Table of Debye temperature and bulk modulus for crystals of space group P-62m

For 19 crystals of space group P-62m, the Debye temperature and bulk modulus were calculated with MACE-MPA-0 using MACE and are given below.

```
crystal      elastic Debye temperature (K)  bulk modulus (GPa)
Al2Ir                                403.6              183.35
Hf3Sb2S3                             246.8               72.78
Al2Pd                                364.9              123.17
Ti3Co3Si2Sn                          447.6              161.18
Hf3Bi2S3                             211.0               66.32
Ru6Si2Ge                             415.4              252.85
TaNb5N6                              655.5              406.49
ZrMoSi                               473.1              198.44
Zr6ZnSb2                             311.8              100.95
TaMo2N3                              598.6              404.77
Ni6Sn2B                              301.6              145.21
Ti3V3Si2Ge                           520.8              144.37
Zr3Al3Cu2Pd                          375.3              111.80
ZrPdSi                               418.8              152.12
Ta6As5P                              402.6              218.53
TaPdSi                               371.3              209.61
Cu2Si                                311.7              122.57
Ti3Ir3Si2Ge                          360.4              192.93
Hf3As2S3                             247.5               87.60
```

With 406.49 GPa, the bulk modulus of TaNb5N6 is the highest in the table. That of Hf3Bi2S3, 66.32 GPa, is the lowest. In most cases, the bulk modulus is higher where the Debye temperature is higher. The tendency is not followed by Ti3V3Si2Ge and TaPdSi. Although the Debye temperature of Ti3V3Si2Ge is higher (520.8 K against 371.3 K), its bulk modulus is lower than that of TaPdSi (144.37 GPa against 209.61 GPa). A steady fall of the bulk modulus is found along the series Hf3As2S3 87.60 GPa, Hf3Sb2S3 72.78 GPa, Hf3Bi2S3 66.32 GPa, where only one element changes down a group. Crystals that contain tantalum, 4 in number, average 309.85 GPa in bulk modulus, while the remaining crystals average 141.04 GPa.